Computed values of the density and mean nearest-neighbour distance are given for 9 crystals that contain oxygen. We used revPBE within VASP.

```
crystal           structure  density (g/cm³)  mean nearest-neighbour distance (Å)
SiGeSn2O8                P1            3.327                                 1.80
MgSiO3                  R3c            3.807                                 1.83
LiNbO3     cubic perovskite            3.926                                 2.15
YAlO3                   R-3            4.644                                 1.99
Sr3LiNbO6              R-3c            4.678                                 2.18
YGaO3                   R32            5.419                                 2.10
Y2GaInO6              P-6m2            5.481                                 2.10
Ba2YNbO6              Fm-3m            5.768                                 2.26
Sr2HfSnO6             Fm-3m            6.612                                 2.24
```

We observe a positive trend between the density and the mean nearest-neighbour distance. Exceptions may occur. Compare Y2GaInO6 with Sr3LiNbO6. The density is higher for Y2GaInO6 (5.481 g/cm³ against 4.678 g/cm³). The mean nearest-neighbour distance is smaller for Y2GaInO6 (2.10 Å against 2.18 Å). The density spans from 3.327 g/cm³ for SiGeSn2O8 to 6.612 g/cm³ for Sr2HfSnO6.